MACE calculations at the MACE-MPA-0+D3(BJ) level were carried out for 10 sheets that contain tellurium, and the resulting mean nearest-neighbour distance, interlayer binding energy and layer spacing are tabulated below.

```
crystal                                form  mean nearest-neighbour distance (Å)  binding energy of the two layers (J/m²)  layer spacing (Å)
ScSbTeSe2              parallel, Te over Se                                2.806                                   0.2563              10.50
Sb2Te3              turned 180°, Te over Te                                3.021                                   0.2766              11.15
BiSbTe2Se           turned 180°, Te over Sb                                3.010                                   0.4217              10.10
MoTeS             parallel, S over a hollow                                2.523                                   0.4954               6.64
InSbTe2Se              parallel, Te over Te                                2.921                                   0.2679              10.63
HgPbTe2                parallel, Te over Te                                2.899                                   0.1869               9.02
Bi2Te3     turned 180°, Te over a deeper Te                                3.096                                   0.4636              10.37
MoTeSe                 parallel, Te over Mo                                2.606                                   0.5420               6.73
GaTe                turned 180°, Te over Ga                                2.557                                   0.2809               8.21
GaInTeSe               parallel, Te over In                                2.637                                   0.2907               8.33
```

Crystals with a larger mean nearest-neighbour distance tend to have a larger layer spacing as well. Against this trend, the layer spacing of BiSbTe2Se (10.10 Å) is smaller than that of ScSbTeSe2 (10.50 Å), even though the mean nearest-neighbour distance of BiSbTe2Se (3.010 Å) is larger than that of ScSbTeSe2 (2.806 Å). Bi2Te3 and InSbTe2Se also depart from the tendency. Although a larger mean nearest-neighbour distance is found for Bi2Te3 (3.096 Å against 2.921 Å), its layer spacing is smaller, with 10.37 Å against 10.63 Å for InSbTe2Se. Among the crystals listed, Bi2Te3 has the largest mean nearest-neighbour distance, at 3.096 Å, and MoTeS the smallest, at 2.523 Å.